Outward shift of the neighbours and defect formation energy of gold vacancies

Calculations with PBEsol in VASP give the outward shift of the neighbours and defect formation energy of the 11 gold vacancies shown in the table.

| crystal | crystal structure | defect | mean outward shift of neighbours (Å) | defect formation energy (eV) |
|---|---|---|---|---|
| YAuSn | P6_3mc | Au vacancy, cell of 35 atoms | -0.10 | 1.70 |
| Ag3Au5 | I4/mmm | Au vacancy (next to 4 Ag and 8 Au), cell of 31 atoms | -0.05 | 0.88 |
| AlGa7Au4 | Amm2 | Au vacancy (next to 2 Al and 6 Ga), cell of 23 atoms | -0.19 | 1.80 |
| Au2S3I | R-3m | Au vacancy (6-fold site), cell of 23 atoms | -0.37 | -0.25 |
| Au2Bi | cubic Laves | Au vacancy, cell of 23 atoms | -0.10 | 0.85 |
| AuPd | R-3m | Au vacancy, cell of 31 atoms | -0.05 | 1.36 |
| NaLiAu2Ge2 | Imm2 | Au vacancy, cell of 23 atoms | 0.04 | 1.30 |
| CuAu3 | Cu3Au type | Au vacancy, cell of 31 atoms | -0.06 | 0.80 |
| KAuCl4 | P2_1/c | Au vacancy (site 2 of 2), cell of 23 atoms | -0.04 | 2.64 |
| YAuPb | half-Heusler | Au vacancy, cell of 23 atoms | -0.12 | 1.64 |
| Na2AuSn | F-43m | Au vacancy, cell of 31 atoms | -0.01 | 1.49 |

Knowing the defect formation energy of a crystal in this table says little about its outward shift of the neighbours. The outward shift of the neighbours is largest for the Au vacancy in NaLiAu2Ge2 and smallest for the Au vacancy in Au2S3I, at 0.04 Å and -0.37 Å respectively. The defects are neutral, and their energies refer to atoms exchanged with the pure elements.